Notes on electron affinity, ionisation energy and band gap in films with (110) faces

Calculated electron affinity, ionisation energy and band gap for 8 films with (110) faces (rev-vdW-DF2, VASP 6.6.1). Before these runs the structures were relaxed with a different method, PBEsol.

```
crystal      crystal structure                    film  electron affinity (eV)  ionisation energy (eV)  band gap (eV)
Pb2TeS(110)             P4/mmm                   6.3 Å                    3.67                     4.5           0.86
GaP(110)                     –  10 Å, P at the surface                    4.55                     5.5           0.92
GaAs(110)          zinc blende                   8.0 Å                    4.16                     5.1           0.93
ZnSnP2(110)              I-42d                   4.0 Å                    4.40                     5.5           1.11
ZnSe(110)          zinc blende                  10.0 Å                    4.07                     5.8           1.73
YAl2N3(110)             Cmc2_1                  15.0 Å                    2.11                     4.0           1.90
Si(110)                diamond         3.8 Å, H-capped                    3.09                     5.3           2.17
KH(110)              rock salt                  15.9 Å                    1.35                     3.6           2.24
```

GaP(110) has the largest electron affinity, at 4.55 eV. KH(110) has the smallest, at 1.35 eV. On the whole, crystals with a larger electron affinity also have a higher ionisation energy, though not without exception. Against the trend, GaP(110) has an ionisation energy of 5.5 eV, lower than the 5.8 eV of ZnSe(110), even though its electron affinity of 4.55 eV is larger than the 4.07 eV of ZnSe(110).